The table below gives the c-axis phonon-limited resistivity at 300 K and elastic constant C12 of 8 crystals of space group P-6m2 that contain nitrogen. All values were obtained from PBEsol calculations carried out in the unnamed code.

\begin{tabular}{lrr}
\hline
crystal & c-axis phonon-limited resistivity at 300 K (μΩ cm) & C12 (GPa) \\
\hline
Zr3HfN4 & 7.36 & 147.75 \\
ZrHf3N4 & 7.39 & 148.58 \\
Zr2HfNbN4 & 15.43 & 158.78 \\
V3MoN4 & 7.65 & 176.89 \\
Nb2Mo3N5 & 60.50 & 185.89 \\
TiNb2CN2 & 43.39 & 190.78 \\
TaNb3N4 & 14.83 & 229.97 \\
Nb4WC2N3 & 63.32 & 245.51 \\
\hline
\end{tabular}

The c-axis phonon-limited resistivity at 300 K and the elastic constant C12 broadly increase together across the table. This tendency is not without exceptions. Nb2Mo3N5 has a higher c-axis phonon-limited resistivity at 300 K than TaNb3N4 (60.50 μΩ cm against 14.83 μΩ cm), yet its elastic constant C12 is lower (185.89 GPa against 229.97 GPa).